Density of states near the Fermi level and work function of films with (100) faces

The table below lists density of states near the Fermi level and work function for 9 films with (100) faces, calculated with LDA in CP2K. Structural relaxation had been carried out earlier with r2SCAN, not with the method of these calculations.

```json
[
  {"crystal": "Ca2CuO3(100)", "crystal structure": "Immm", "film": "6.5 Å", "DOS within 0.2 eV of the Fermi level (states/eV per atom)": 0.2, "work function (eV)": 2.76},
  {"crystal": "YC2(100)", "crystal structure": "I4/mmm", "film": "5.4 Å", "DOS within 0.2 eV of the Fermi level (states/eV per atom)": 0.4, "work function (eV)": 3.63},
  {"crystal": "KNi2Sb2P2(100)", "crystal structure": "Immm", "film": "12.6 Å", "DOS within 0.2 eV of the Fermi level (states/eV per atom)": 0.5, "work function (eV)": 4.11},
  {"crystal": "In(100)", "crystal structure": "I4/mmm", "film": "10.1 Å", "DOS within 0.2 eV of the Fermi level (states/eV per atom)": 0.5, "work function (eV)": 4.02},
  {"crystal": "V3B2(100)", "crystal structure": "P4/mbm", "film": "8.5 Å", "DOS within 0.2 eV of the Fermi level (states/eV per atom)": 0.7, "work function (eV)": 4.48},
  {"crystal": "Mo2SiC(100)", "crystal structure": "Pmn2_1", "film": "7.5 Å", "DOS within 0.2 eV of the Fermi level (states/eV per atom)": 0.8, "work function (eV)": 4.78},
  {"crystal": "Ti3MoN2(100)", "crystal structure": "Imm2", "film": "8.3 Å", "DOS within 0.2 eV of the Fermi level (states/eV per atom)": 0.8, "work function (eV)": 3.83},
  {"crystal": "TiMoC(100)", "crystal structure": "I-4m2", "film": "8.5 Å", "DOS within 0.2 eV of the Fermi level (states/eV per atom)": 0.8, "work function (eV)": 4.32},
  {"crystal": "Ni4Mo(100)", "crystal structure": "I4/m", "film": "5.7 Å", "DOS within 0.2 eV of the Fermi level (states/eV per atom)": 1.4, "work function (eV)": 5.04}
]
```

Among these crystals the density of states near the Fermi level is highest for Ni4Mo(100) (1.4 states/eV per atom) and lowest for Ca2CuO3(100) (0.2 states/eV per atom). In general, the density of states near the Fermi level is higher where the work function is larger. KNi2Sb2P2(100) and Ti3MoN2(100) do not follow the tendency. The work function is 4.11 eV for KNi2Sb2P2(100) and 3.83 eV for Ti3MoN2(100), so larger for KNi2Sb2P2(100), while the density of states near the Fermi level of KNi2Sb2P2(100) (0.5 states/eV per atom) is lower than that of Ti3MoN2(100) (0.8 states/eV per atom). Of the crystals listed, 4 contain molybdenum. Their mean density of states near the Fermi level is 0.9 states/eV per atom, while that of the others is 0.5 states/eV per atom.